Each row of the table belongs to one of 11 crystals that contain cadmium and shows its formation energy and band gap, as VASP calculates them with PBE+D3(BJ).

```
crystal	structure	formation energy (eV/atom)	band gap (eV)
Cd3HgTe4	Pm	-0.273	0.29
Cd3Cu5O8	Imm2	-0.545	0.00
CdI2	CdI2 type	-0.862	2.27
CdCu2Sn3O6	P4mm	-0.914	0.00
CdPbO2	P4mm	-0.936	1.47
Cd3Br2Cl4	P-1	-1.144	2.95
CdCl2	CdI2 type	-1.184	3.50
ZnCdP2O6	R3	-1.471	1.52
Rb2CdICl3	Immm	-1.576	2.35
HfCdCl6	R3	-1.662	3.67
CaCdBr4	P2/m	-1.670	2.99
```

The lowest formation energy belongs to CaCdBr4 (−1.670 eV/atom), the highest formation energy to Cd3HgTe4 (−0.273 eV/atom). Crystals with a higher formation energy mostly have a smaller band gap. The tendency does not hold for CdI2 and CdPbO2. Although CdI2 has a higher formation energy (−0.862 eV/atom against −0.936 eV/atom), its band gap is larger than that of CdPbO2 (2.27 eV against 1.47 eV).